### Crystals that contain rhodium and their computed formation energy and maximum atomic spin moment

We calculated formation energy and maximum atomic spin moment for 6 crystals that contain rhodium. The method was r2SCAN+rVV10, and the program was the unnamed code. The mean atomic mass is not a result of the calculations. It follows from the formula.

\begin{tabular}{lrrrr}
\hline
crystal & structure & mean atomic mass (u) & formation energy (eV/atom) & max. spin moment of an atom (μB) \\
\hline
CuRh & WC type & 83.2 & 0.095 & 0.53 \\
Ni2Rh7 & P-31m & 93.1 & 0.046 & 0.91 \\
CoRh & WC type & 80.9 & 0.008 & 2.16 \\
Cr3Rh5 & Amm2 & 83.8 & -0.047 & 2.95 \\
V2CrRh5 & Amm2 & 83.6 & -0.341 & 2.75 \\
MnRh2Sn & Heusler & 94.9 & -0.632 & 4.00 \\
\hline
\end{tabular}

The largest maximum atomic spin moment belongs to MnRh2Sn. The smallest belongs to CuRh. The formation energy and the maximum atomic spin moment tend to move in opposite directions. The tendency does not hold for Cr3Rh5 and V2CrRh5. Cr3Rh5 has a higher formation energy (−0.047 eV/atom vs. −0.341 eV/atom). Its maximum atomic spin moment is nonetheless larger (2.95 μB vs. 2.75 μB).